## Transverse speed of sound, elastic constant C11 and volume per atom of crystals of three elements

For 9 crystals of three elements, the transverse speed of sound, elastic constant C11 and volume per atom were calculated with PET-OMAD-S using UPET 0.3.1, and the results are given below.

```
crystal,structure,transverse speed of sound (km/s),C11 (GPa),volume per atom (Å³)
Hf3CN2,P6_322,3.25,443.14,11.7
TaMoSi,P-62m,3.20,376.23,15.0
ZrSi5C6,R3,5.62,363.08,11.2
TiNiGe,half-Heusler,3.49,249.86,14.6
InNiSb,half-Heusler,1.86,146.38,19.9
Al8AsP7,R3m,4.07,145.33,20.7
BeSnP2,I-42d,3.31,116.17,19.5
Li2CuSn,F-43m,2.35,72.89,15.0
K2HgO2,I4/mmm,1.73,40.16,21.0
```

- At the upper end of the range of volume per atom lies K2HgO2 with 21.0 Å³. At the lower end lies ZrSi5C6 with 11.2 Å³.
- For most crystals in the table, a higher elastic constant C11 is accompanied by a smaller volume per atom.
- An exception to this tendency is InNiSb: its elastic constant C11 is higher than that of Li2CuSn (146.38 GPa against 72.89 GPa), yet its volume per atom is larger (19.9 Å³ against 15.0 Å³).